Worked example: shear modulus and density of crystals of space group R-3m that contain chlorine

The shear modulus and density of 13 crystals of space group R-3m that contain chlorine appear in the table that follows. They come from calculations with PBEsol, carried out in VASP.

| crystal | shear modulus (GPa) | density (g/cm³) |
|---|---|---|
| Tl2BrCl | 7.4 | 6.510 |
| Ba2AuClO2 | 14.0 | 5.932 |
| Ba2NCl | 20.3 | 5.035 |
| Ba2SbCl | 13.0 | 4.709 |
| Ba2CuClO2 | 15.3 | 4.633 |
| Ba2AsCl | 16.2 | 4.556 |
| Cs2Cd2Br3Cl3 | 14.9 | 4.540 |
| In2BrCl | 5.6 | 4.416 |
| Ba2PCl | 17.2 | 4.174 |
| CsLaCl4 | 10.4 | 3.517 |
| RbClF2 | 10.3 | 3.480 |
| Sr2BN2Cl | 17.4 | 3.411 |
| K5ICl4 | 9.1 | 2.354 |

No crystal in the table exceeds the shear modulus of Ba2NCl, which is 20.3 GPa, and none falls below that of In2BrCl, which is 5.6 GPa. The density does not follow the shear modulus in any obvious way here.

The series Ba2NCl 20.3 GPa, Ba2PCl 17.2 GPa, Ba2AsCl 16.2 GPa, Ba2SbCl 13.0 GPa shows the shear modulus falling steadily as one element is replaced by the next one down its group. Taking the 6 crystals that contain barium on their own, we find a mean shear modulus of 16.0 GPa. For the remainder the mean is 10.7 GPa.